### Computed values: substitution energy and maximum atomic spin moment of germanium-doped crystals

The unnamed code was used with PBEsol to calculate the substitution energy and maximum atomic spin moment of 10 germanium-doped crystals. The table gives the results.

| crystal | crystal structure | defect | substitution energy (eV) | max. spin moment of an atom (μB) |
|---|---|---|---|---|
| AlPO4 | I-4 | Ge-doped, cell of 30 atoms | 5.98 | 0.2 |
| Fe2Si | I4/mmm | Ge-doped, cell of 27 atoms | 1.21 | 1.2 |
| Fe5SiB2 | I4/mcm | Ge-doped, cell of 32 atoms | 1.00 | 1.9 |
| MoBi6O12 | R-3 | Ge-doped, cell of 57 atoms | 0.02 | 0.2 |
| SrBi2O6 | P-31m | Ge-doped, cell of 27 atoms | -0.87 | 0.1 |
| Mn4Al11 | P-1 | Ge-doped, cell of 30 atoms | 0.16 | 0.9 |
| SmMn2Si2 | I4/mmm | Ge-doped, cell of 25 atoms | 0.28 | 5.4 |
| LaNbO4 | I4_1/a | Ge-doped, cell of 48 atoms | 5.84 | 0.1 |
| MgSe | wurtzite | Ge-doped, cell of 48 atoms | 4.84 | 0.7 |
| CaFeP2O7 | P-1 | Ge-doped, cell of 44 atoms | 2.29 | 3.5 |

Of the crystals listed, 3 contain silicon. Their maximum atomic spin moment averages 2.8 μB, against 0.8 μB for the others. No clear trend links the substitution energy to the maximum atomic spin moment in these crystals.